**Computed elastic constant C13, mean nearest-neighbour distance and density of crystals that contain iridium**

For 7 crystals that contain iridium, the elastic constant C13, mean nearest-neighbour distance and density were calculated with PET-OMat-S, using UPET 0.3.1, and are given in the following table.

| crystal | structure | C13 (GPa) | mean nearest-neighbour distance (Å) | density (g/cm³) |
|---|---|---|---|---|
| NiIr5 | P-6m2 | 201.92 | 2.66 | 20.090 |
| Co2IrRu | P4/mmm | 174.01 | 2.58 | 13.775 |
| TaCo2Ir | P4/mmm | 162.91 | 2.64 | 15.524 |
| Al3RhIr2 | P4/mmm | 162.38 | 2.60 | 11.541 |
| Fe3PdIr3 | R3 | 118.78 | 2.61 | 14.817 |
| AlCu2Ir | R3m | 113.38 | 2.50 | 11.002 |
| K2IrMoO6 | P4/mmm | 67.19 | 2.11 | 6.179 |

The highest elastic constant C13 in the table belongs to NiIr5, with 201.92 GPa, and the lowest to K2IrMoO6, with 67.19 GPa. The density and the elastic constant C13 tend to rise together across the table. A counterexample is provided by TaCo2Ir and Co2IrRu. The density is 15.524 g/cm³ for TaCo2Ir and 13.775 g/cm³ for Co2IrRu, so that of TaCo2Ir is higher. The elastic constant C13 is 162.91 GPa for TaCo2Ir and 174.01 GPa for Co2IrRu, so that of TaCo2Ir is lower.